For this part of the report, 9 films that contain oxygen were calculated with r2SCAN in VASP, and their ionisation energy, mean nearest-neighbour distance and band gap are given in the table.

```
crystal          crystal structure    film  ionisation energy (eV)  mean nearest-neighbour distance (Å)  band gap (eV)
LaCuSO(100)                 P4/nmm   3.9 Å                    4.27                                 2.28            1.6
RbO(100)                      Immm  12.5 Å                    2.05                                 2.14            1.5
Sr2TiSnO6(100)                I4/m   8.4 Å                    6.45                                 2.04            2.9
ZrHfO4(010)                     Pc  15.7 Å                    7.59                                 2.02            4.3
HfTiO4(001)                   C2/m  19.6 Å                    7.00                                 1.90            3.6
LaVO4(110)                I4_1/amd  10.5 Å                    7.42                                 1.83            3.3
GeO2(101)                   rutile   7.3 Å                    7.64                                 1.79            2.8
GaSiO3(10-10)                P-31m   8.1 Å                    7.74                                 1.73            3.8
BaMgC2O6(11-20)               R-3m   5.0 Å                    6.80                                 1.49            4.7
```

GaSiO3(10-10) came out with the highest ionisation energy, 7.74 eV, and RbO(100) with the lowest ionisation energy, 2.05 eV. I found that a larger mean nearest-neighbour distance usually went together with a lower ionisation energy. An exception to this was ZrHfO4(010): its mean nearest-neighbour distance (2.02 Å) was larger than that of BaMgC2O6(11-20) (1.49 Å), but its ionisation energy (7.59 eV) was higher than that of BaMgC2O6(11-20) (6.80 eV).